For 12 films that contain nitrogen, the mean nearest-neighbour distance and work function were calculated with r2SCAN in VASP, and the results are collected in the following table.

| crystal | crystal structure | film | mean nearest-neighbour distance (Å) | work function (eV) |
|---|---|---|---|---|
| CaN2(100) | I4/mmm | 7.1 Å | 1.623 | 2.4 |
| LaNiBN(100) | P4/nmm | 3.7 Å | 1.826 | 2.7 |
| Ti5VN6(100) | C2/m | 12.6 Å | 2.053 | 2.9 |
| TiNbN2(001) | I4_1/amd | 6.4 Å | 2.083 | 2.7 |
| ScCu2IN2(11-20) | P-6m2 | 8.1 Å | 2.100 | 4.6 |
| ZrTi2CN2(110) | I4mm | 6.5 Å | 2.101 | 2.9 |
| Nb3MoCN2(100) | I4mm | 4.4 Å | 2.112 | 3.5 |
| NbN(11-20) | WC type | 7.3 Å | 2.144 | 4.1 |
| ZrHfN2(11-20) | P-6m2 | 9.4 Å | 2.170 | 3.9 |
| Zr3HfNbN5(010) | Imm2 | 6.8 Å | 2.191 | 2.2 |
| Hf4CN(010) | Cmmm | 7.5 Å | 2.219 | 3.5 |
| Ba2N(10-11) | R-3m | 16.8 Å | 2.671 | 2.0 |

- The largest work function in the table is found for ScCu2IN2(11-20) (4.6 eV), and the smallest work function for Ba2N(10-11) (2.0 eV).
- The values of the work function are scattered without apparent order when they are set against the mean nearest-neighbour distance.
- For ScCu2IN2(11-20) and ZrTi2CN2(110) the mean nearest-neighbour distance is practically the same, 2.100 Å against 2.101 Å. The work function, however, is 4.6 eV in the one case and 2.9 eV in the other.